The table holds calculated band gap, mean nearest-neighbour distance and electron affinity. It covers 6 films that contain zinc. The calculations used PBEsol in ABINIT 10.8.3.

| crystal | film | band gap (eV) | mean nearest-neighbour distance (Å) | electron affinity (eV) |
|---|---|---|---|---|
| Zn5Se3S2(110) | 10 Å, S at the surface | 1.76 | 2.3428 | 4.0 |
| Zn2SeS(110) | 8 Å, S at the surface | 1.91 | 2.3152 | 3.9 |
| Zn5Se3O2(110) | 10 Å, O at the surface | 0.41 | 2.1732 | 4.9 |
| Zn2TeSe(110) | 8 Å, Te at the surface | 1.64 | 2.4325 | 3.4 |
| Zn2SeO(110) | 8 Å, O at the surface | 0.49 | 2.0862 | 5.0 |
| ZnSe(110) | 8 Å, Se at the surface | 1.90 | 2.3908 | 3.8 |

The electron affinity ranges from 3.4 eV for Zn2TeSe(110) to 5.0 eV for Zn2SeO(110). As a rule, the mean nearest-neighbour distance is smaller where the electron affinity is larger. The rule is not strict. Not every pair fits. For Zn5Se3S2(110) the electron affinity is 4.0 eV and the mean nearest-neighbour distance is 2.3428 Å. For Zn2SeS(110) they are 3.9 eV and 2.3152 Å. The mean nearest-neighbour distance of Zn5Se3S2(110) is larger, although its electron affinity is larger.